A survey of crystals of four elements: computed effective electron masses

For 9 crystals of four elements, the effective electron masses listed in the table are results of calculations carried out with VASP at the LDA level. Before these calculations, all structures were relaxed using r2SCAN. Unlike the other entries, the mean atomic mass is taken from the formula rather than from the calculations.

```
crystal,structure,mean atomic mass (u),electron mass (mₑ)
Cd12TeSeS10,P1,78.2,0.083
MgInAsSe,R3m,73.3,0.047
BaSn2PbO6,P4/mmm,67.8,0.226
Ba2TaAsO6,Fm-3m,62.7,0.654
Sr2HfSnO6,I4/m,56.8,0.374
BaCaSn2O6,P4/mmm,51.1,0.197
BaSrZr2O6,I-42m,50.3,0.693
Y4Ti3SnO14,R-3m,38.3,1.540
SrSc2TiO6,R32,32.1,1.058
```

On the whole, the mean atomic mass and the effective electron mass move in opposite directions: where the mean atomic mass is higher, the effective electron mass is usually smaller. One pair that goes against it is Ba2TaAsO6 and BaCaSn2O6. Although Ba2TaAsO6 has the higher mean atomic mass, 62.7 u compared with 51.1 u, its effective electron mass of 0.654 mₑ is larger than the 0.197 mₑ of BaCaSn2O6.